For 18 crystals that contain selenium I calculated the maximum atomic spin moments with r2SCAN, running the calculations in VASP 6.6.1. The table lists the results. The geometries were relaxed with PBE+D3(BJ) in a separate step before I ran these calculations. Note on the mean atomic mass: it is derived from the formula, not from the calculations.

| crystal | max. spin moment of an atom (μB) | mean atomic mass (u) |
|---|---|---|
| ReWTeSe3 (P3m1) | 0.911 | 122.4 |
| HfVPtSe6 (P3m1) | 1.612 | 99.8 |
| VSbTe2Se2 (P2/m) | 1.676 | 97.6 |
| NbReSe3S (P3m1) | 0.600 | 91.3 |
| VTeSe (R3m) | 1.085 | 85.8 |
| VSnSe4 (C2/m) | 1.442 | 80.9 |
| VPtSe2S2 (P3m1) | 1.426 | 78.0 |
| V2Sn3Se8S2 (P3m1) | 1.508 | 76.9 |
| ReMo3Se4S4 (P3m1) | 0.570 | 76.5 |
| TiReSe2S2 (P3m1) | 0.693 | 76.0 |
| VWSe2N2 (P4/mmm) | 1.398 | 70.1 |
| ZrV2Se5S (P3m1) | 1.368 | 68.9 |
| VWSeS3 (P3m1) | 0.986 | 68.3 |
| VSnSe2S2 (Pm) | 1.259 | 65.3 |
| TiPSe3 (R-3) | 0.980 | 63.2 |
| VMoSe2S2 (P3m1) | 0.981 | 61.5 |
| ZrVSe2S2 (P3m1) | 1.354 | 60.7 |
| VSnSeS3 (P2_1/m) | 1.298 | 57.5 |

I could not find a clear link between the mean atomic mass and the maximum atomic spin moment in these data. Of all the crystals here, VSbTe2Se2 has the largest maximum atomic spin moment (1.676 μB) and ReMo3Se4S4 the smallest maximum atomic spin moment (0.570 μB).